# Calculated density of states near the Fermi level and Fermi velocity for crystals that contain lithium

This report covers 11 crystals that contain lithium. Their density of states near the Fermi level and Fermi velocity were obtained from LDA calculations carried out with FLEUR MaX-R8.1. The crystal structures were relaxed beforehand with r2SCAN, a different method from the one used for these values. The mean atomic mass is included for reference and is simply worked out from the formula of each crystal.

```
crystal   structure  mean atomic mass (u)  DOS within 0.2 eV of the Fermi level (states/eV per atom)  mean Fermi velocity (×10⁵ m/s)
LiIn      CsCl type                    61                                                        0.3                            12.2
LiSc2Pt     Heusler                    73                                                        0.7                             2.3
LiZn2Pt     Heusler                    83                                                        0.3                            10.0
LiPd2Sn     Heusler                    85                                                        0.4                             8.6
LiGa2Ir     Heusler                    85                                                        0.4                             8.0
LiScAuSn      F-43m                    92                                                        0.6                             3.9
LiY2Pt      Heusler                    95                                                        0.8                             3.1
LiZnAuSn      F-43m                    97                                                        0.3                            10.3
LiYbRhSb      F-43m                   101                                                        4.2                             0.6
LiBi         P4/mmm                   108                                                        0.3                            13.1
LiLu2Pt     Heusler                   138                                                        0.7                             3.1
```

The highest Fermi velocity belongs to LiBi (13.1 ×10⁵ m/s), the lowest Fermi velocity to LiYbRhSb (0.6 ×10⁵ m/s). There is a tendency in the table: a higher density of states near the Fermi level mostly comes with a lower Fermi velocity. The tendency does not hold for LiY2Pt and LiSc2Pt. The density of states near the Fermi level of LiY2Pt is higher, 0.8 states/eV per atom compared with 0.7 states/eV per atom, but its Fermi velocity, 3.1 ×10⁵ m/s, is higher than that of LiSc2Pt, 2.3 ×10⁵ m/s.